**Change in volume per atom and density of states near the Fermi level of point defects in crystals that contain indium**

Unnamed-code calculations with PBEsol give the change in volume per atom and density of states near the Fermi level listed here for 9 point defects in crystals that contain indium.

```
crystal,crystal structure,defect,change in volume (%),DOS within 0.4 eV of the Fermi level (states/eV per atom)
Ga3In2Sb5,R3m,5% Ge,-1.323,0.108
In3Pd2,P-3m1,5.56% Pb,1.004,0.294
In2Ni3Se2,R-3m,"S-doped, cell of 28 atoms",-0.726,0.498
InNi,CsCl type,"Pb-doped, cell of 32 atoms",0.893,0.480
In,I4/mmm,6.25% Gd,-0.855,0.642
In2Au,antifluorite,12.5% Ag,-1.977,0.370
InAs,rock salt,"N-doped, cell of 32 atoms",-1.902,0.451
In3Sb2P,P3m1,5.56% Ge,-0.872,0.099
InAgSe2,R-3m,7.14% Bi,2.056,0.357
```

Change in volume per atom ranges from −1.977 % for In2Au with 12.5% Ag to 2.056 % for InAgSe2 with 7.14% Bi. Between the change in volume per atom and the density of states near the Fermi level of these crystals no clear connection appears. For In with 6.25% Gd and In3Sb2P with 5.56% Ge the change in volume per atom is close, −0.855 % and −0.872 %, while the density of states near the Fermi level is clearly apart, 0.642 states/eV per atom and 0.099 states/eV per atom.